**Calculated values of electron affinity, minimum direct gap and ionisation energy for films that contain oxygen**

For 6 films that contain oxygen, the table gives the electron affinity, minimum direct gap and ionisation energy as we calculate them with RPBE, using GPAW. Before these calculations, PBE relaxes all crystal structures.

| crystal | crystal structure | film | electron affinity (eV) | minimum direct gap (eV) | ionisation energy (eV) |
|---|---|---|---|---|---|
| MgTi2O5(001) | Cmcm | 15.2 Å | 3.95 | 2.5 | 6.0 |
| In2O3(0001) | R-3c | 4.9 Å | 4.30 | 1.2 | 5.5 |
| SiGeO4(100) | P2_1 | 8.8 Å | 5.19 | 1.5 | 6.7 |
| TeO3(100) | Pnma | 7.9 Å | 7.71 | 0.6 | 8.3 |
| ZrHfO4(010) | Pmmn | 7.2 Å | 2.18 | 3.7 | 5.8 |
| ZrSiO4(001) | I4_1/a | 10.6 Å | 3.47 | 3.9 | 7.2 |

ZrSiO4(001) has the largest minimum direct gap in the table, 3.9 eV, and TeO3(100) has the smallest minimum direct gap, 0.6 eV. Crystals with a larger minimum direct gap mostly have a smaller electron affinity. SiGeO4(100) and In2O3(0001) go against this tendency. The minimum direct gap of SiGeO4(100) is larger (1.5 eV against 1.2 eV), yet its electron affinity is larger (5.19 eV against 4.30 eV).